### Table of product of resistivity and mean free path and density of states near the Fermi level for crystals with the bcc structure

We calculate the product of resistivity and mean free path and density of states near the Fermi level of 7 crystals with the bcc structure with WC in Elk, and the table below gives the results. We relax the crystal structures with PBEsol before these calculations.

| crystal | resistivity × mean free path (×10⁻¹⁶ Ω m²) | DOS within 0.2 eV of the Fermi level (states/eV per atom) |
|---|---|---|
| Nb | 3.841 | 1.479 |
| K | 21.750 | 0.748 |
| Ta | 4.122 | 1.310 |
| Li | 9.430 | 0.477 |
| Mo | 5.859 | 0.615 |
| W | 7.846 | 0.467 |
| V | 3.355 | 1.725 |

V has the highest density of states near the Fermi level in the table, 1.725 states/eV per atom, and W has the lowest density of states near the Fermi level, 0.467 states/eV per atom. We see density of states near the Fermi level and product of resistivity and mean free path move in opposite directions in most rows: a crystal with a higher density of states near the Fermi level usually has a smaller product of resistivity and mean free path. K and W go against this tendency. The density of states near the Fermi level of K is higher (0.748 states/eV per atom against 0.467 states/eV per atom), yet its product of resistivity and mean free path is larger (21.750 ×10⁻¹⁶ Ω m² against 7.846 ×10⁻¹⁶ Ω m²).